Below are the calculated elastic constant C11, elastic constant C33 and formation energy of 8 crystals of space group P4/mmm that contain nickel. All values were obtained with MACE-MPA-0 in MACE 0.3.16.

```
crystal	C11 (GPa)	C33 (GPa)	formation energy (eV/atom)
Fe4Co3Ni	352	252.9	-0.02
CrFe2CoNi8	297	319.2	-0.04
NiCu	266	199.5	0.05
Hf2MnNi	251	184.9	-0.36
Fe3Co2Ni	242	234.6	-0.01
Ni4PtSi5	212	194.5	-0.26
Mn2Zn3Ni	182	127.0	-0.07
HfNiGe5	116	131.3	-0.02
```

- As a rule, though with exceptions, the crystals with a higher elastic constant C11 also have a higher elastic constant C33.
- The tendency does not hold for Fe4Co3Ni and CrFe2CoNi8. The elastic constant C11 of Fe4Co3Ni is higher, 352 GPa against 297 GPa, but its elastic constant C33, 252.9 GPa, is lower than that of CrFe2CoNi8, 319.2 GPa.
- For the 3 crystals that contain iron, the mean elastic constant C11 is 297 GPa. For the remaining crystals it is 205 GPa.